Band gaps of crystals that contain selenium

Using SIESTA with LDA, I obtained band gaps for 15 crystals that contain selenium. These are listed in the table. I took the crystal structures from a previous relaxation with PBEsol. Unlike the other values, the mean atomic mass follows from the formula alone.

| crystal | mean atomic mass (u) | band gap (eV) |
|---|---|---|
| Sn3TeSeS (I4mm) | 99.13 | 0.000 |
| Sn3TeSeS2 (P-1) | 89.55 | 0.000 |
| SnBi2Se4 (Cmme) | 121.79 | 0.000 |
| SnBi2Se4 (I-4m2) | 121.79 | 0.000 |
| ZnCd2HgSe4 (Cm) | 100.83 | 0.000 |
| Pd4TeSe3S4 (P1) | 76.54 | 0.000 |
| MgPbSeS (Pmm2) | 85.63 | 0.178 |
| KLiSe2 (P6_3/mmc) | 51.00 | 0.633 |
| AlGaCu2Se4 (I-4) | 67.46 | 0.637 |
| Rb2Pd3Se4 (Fddd) | 89.56 | 0.860 |
| MgPb2Se2S (Cmc2_1) | 104.78 | 1.014 |
| GeSeS (Pc) | 61.22 | 1.689 |
| Mg2SeS (R-3m) | 39.91 | 1.791 |
| MgZn2Se2S (Cmc2_1) | 57.51 | 2.021 |
| MgSe (wurtzite) | 51.64 | 2.543 |

Although the mean atomic mass of KLiSe2 (51.00 u) is close to that of MgSe (51.64 u), their band gaps differ clearly, at 0.633 eV and 2.543 eV. On the whole, a higher mean atomic mass goes with a smaller band gap in this table. This does not hold for MgPb2Se2S and Pd4TeSe3S4. Although MgPb2Se2S has the higher mean atomic mass (104.78 u against 76.54 u), its band gap of 1.014 eV is larger than that of Pd4TeSe3S4, 0.000 eV. The mean band gap is 1.509 eV for the 5 crystals that contain magnesium and 0.382 eV for those that do not.

The band gaps here are from LDA, which usually gives smaller values than measurement.